### Data: work function and density of states near the Fermi level of films that contain copper

Below are work function and density of states near the Fermi level for 12 films that contain copper. The values were computed with PBE, using SIESTA 5.4.2. Geometry relaxation was done separately, with LDA.

| crystal | crystal structure | film | work function (eV) | DOS within 0.2 eV of the Fermi level (states/eV per atom) |
|---|---|---|---|---|
| Al5Ni2Cu2Pt(11-20) | P3m1 | 6.0 Å | 4.42 | 0.451 |
| CuSn(10-10) | NiAs type | 3.5 Å | 4.08 | 0.476 |
| InNiCu(11-20) | P3m1 | 6.3 Å | 4.37 | 0.520 |
| CuSe2(001) | Pa-3 | 9.0 Å | 5.08 | 0.648 |
| NiCu3(11-20) | R-3m | 7.4 Å | 4.21 | 0.653 |
| Al4CuRu(11-20) | R-3m | 4.0 Å | 4.08 | 0.685 |
| TiNiCu(110) | I4mm | 6.5 Å | 4.23 | 0.701 |
| BaSrCuO3(010) | Imm2 | 4.0 Å | 2.68 | 0.739 |
| CuPt(10-11) | R-3m | 4.6 Å | 5.46 | 0.763 |
| Co4Cu(001) | Immm | 6.1 Å | 4.01 | 0.943 |
| CoNi2CuPt2(001) | – | 12 Å, Co at the surface | 5.17 | 1.230 |
| Ni2CuPt2Ir(001) | – | 12 Å, Ir at the surface | 5.37 | 1.399 |

Of the crystals listed, CuPt(10-11) has the largest work function and BaSrCuO3(010) the smallest. No clear connection between density of states near the Fermi level and work function is apparent here.